The table reports effective electron mass and effective hole mass for 6 crystals that contain caesium. These values were not measured but calculated, with PBE+D3(BJ) in SIESTA 5.4.2. Prior to these calculations, the structures were relaxed with PBEsol. It should be kept in mind that the mean atomic mass follows from the formula and is not a calculated result.

| crystal | structure | mean atomic mass (u) | electron mass (mₑ) | hole mass (mₑ) |
|---|---|---|---|---|
| Cs2RbInF6 | Fm-3m | 58.0 | 0.51 | 1.9 |
| Cs4Sn3PbCl12 | Im-3m | 76.0 | 0.18 | 0.1 |
| Cs3I2Br | Cmmm | 122.1 | 0.29 | 0.9 |
| CsRbPb2Cl6 | P4/mmm | 84.5 | 0.26 | 0.2 |
| CsRbPb2Br6 | P4/mmm | 111.2 | 0.19 | 0.1 |
| Cs4SnPb3Cl12 | Im-3m | 84.9 | 0.23 | 0.2 |

Values of the effective electron mass range from 0.18 mₑ for Cs4Sn3PbCl12 to 0.51 mₑ for Cs2RbInF6. In most cases, the effective hole mass is larger where the effective electron mass is larger. For the remaining crystals the mean effective electron mass is 0.33 mₑ, whereas for the 3 crystals that contain chlorine it is 0.22 mₑ.